# Calculated minimum direct gaps of crystals that contain lithium

The table summarizes mBJ results from VASP for the minimum direct gaps of 13 crystals that contain lithium. Before these calculations, all structures were relaxed with PBE. The mean atomic mass is not a calculated result but follows directly from the chemical formula.

```
crystal             minimum direct gap (eV)  mean atomic mass (u)
CaLiInF6 (P-31c)                        8.9                    31
LiTaO3 (R-3c)                           4.7                    47
KLi2AuO2 (I4mm)                         4.4                    47
LiHf2BiO6 (P4/mmm)                      3.5                    67
Li2NbCo3O8 (R-3m)                       3.1                    29
LiTa2AgO6 (R3)                          2.8                    57
CsLiS2 (P3m1)                           2.7                    51
RbLi6BiO6 (R-3m)                        2.7                    31
LiAg3I4 (C2/m)                          2.5                   105
NaLiS2 (P3m1)                           2.3                    24
LiNb2AgO6 (R3)                          2.3                    40
NaLiGe2 (C2/c)                          0.8                    44
Li2HfWSe6 (R3)                          0.6                    85
```

No obvious connection between the mean atomic mass and the minimum direct gap emerges from these values. The minimum direct gap spans from 0.6 eV for Li2HfWSe6 up to 8.9 eV for CaLiInF6.